### Volume per atom and density for a set of crystals that contain arsenic

Below are volume per atom and density for 10 crystals that contain arsenic, as obtained from calculations with PBE in VASP 6.6.1. Mean atomic masses are derived from the formulas, not from the calculations.

| crystal | volume per atom (Å³) | density (g/cm³) | mean atomic mass (u) |
|---|---|---|---|
| GaInAs2 (P-4m2) | 26.61 | 5.217 | 84 |
| In3Sb2As (P-6m2) | 26.16 | 7.012 | 110 |
| BiAs (WC type) | 25.70 | 9.172 | 142 |
| GaAs3 (P3m1) | 22.91 | 5.336 | 74 |
| HfAs3 (Im-3m) | 21.30 | 7.859 | 101 |
| BeSnAs4 (F-43m) | 20.97 | 5.641 | 71 |
| SiAs3 (Im-3m) | 19.16 | 5.478 | 63 |
| BAs (I4_1md) | 17.18 | 4.143 | 43 |
| Si3As (Im-3m) | 17.12 | 3.860 | 40 |
| B5As2 (Fd-3m) | 11.23 | 4.307 | 29 |

The data show a tendency for mean atomic mass to increase with volume per atom: entries with a larger volume per atom mostly have a higher mean atomic mass. The tendency does not hold for GaInAs2 compared with BiAs. With volume per atom values of 26.61 Å³ and 25.70 Å³, their mean atomic masses are 84 u and 142 u, so the mean atomic mass of GaInAs2 is lower. Of all entries, GaInAs2 shows the largest volume per atom (26.61 Å³) and B5As2 the smallest (11.23 Å³).